## Data on linear thermal expansion coefficient at 300 K and longitudinal speed of sound for crystals that contain arsenic

Using VASP 6.6.1 with PBEsol, we calculated the linear thermal expansion coefficient at 300 K and longitudinal speed of sound of 19 crystals that contain arsenic, and the results are collected in the table.

```
crystal           linear thermal expansion at 300 K (×10⁻⁶/K)  longitudinal speed of sound (km/s)
BaAgAs (P-6m2)                                          15.14                                 3.8
BaPdAs (P-6m2)                                          11.28                                 3.8
SrCd2As2 (P-3m1)                                        14.53                                 3.9
In4SbAs2P (R3m)                                          5.32                                 4.0
AlIn3As4 (P-43m)                                         4.82                                 4.4
Ga4SbAs3 (P-43m)                                         6.39                                 4.6
PdAsSe (P2_13)                                           8.24                                 4.7
TaAs2 (I4/mmm)                                          10.90                                 5.0
Al2SbAs (P3m1)                                           3.56                                 5.1
PdPtAs4 (P2_1/c)                                         7.86                                 5.1
Ga4As3P (P-43m)                                          5.90                                 5.2
Al3InAs4 (Pm)                                            4.29                                 5.2
HgAs2O6 (P-31m)                                          7.96                                 5.2
IrAsSe (P2_13)                                           6.02                                 5.4
GaAl3As4 (Pm)                                            4.48                                 5.5
Al2BAs3 (P3m1)                                           4.49                                 6.0
B3Sb2As (Imm2)                                           4.40                                 6.4
AlB2AsP2 (I-4m2)                                         3.60                                 8.4
B4As3N (P-43m)                                           4.45                                 8.5
```

Crystals with a higher longitudinal speed of sound mostly have a smaller linear thermal expansion coefficient at 300 K, though there are exceptions. Consider HgAs2O6 and AlIn3As4. Although the longitudinal speed of sound of HgAs2O6 is higher (5.2 km/s against 4.4 km/s), its linear thermal expansion coefficient at 300 K is larger: 7.96 ×10⁻⁶/K against 4.82 ×10⁻⁶/K. Similar longitudinal speed of sound need not mean similar linear thermal expansion coefficient at 300 K: TaAs2 (5.0 km/s, 10.90 ×10⁻⁶/K) and Al2SbAs (5.1 km/s, 3.56 ×10⁻⁶/K) show this. Splitting the table, the 6 crystals that contain aluminium average 4.21 ×10⁻⁶/K in linear thermal expansion coefficient at 300 K, while the others average 8.34 ×10⁻⁶/K.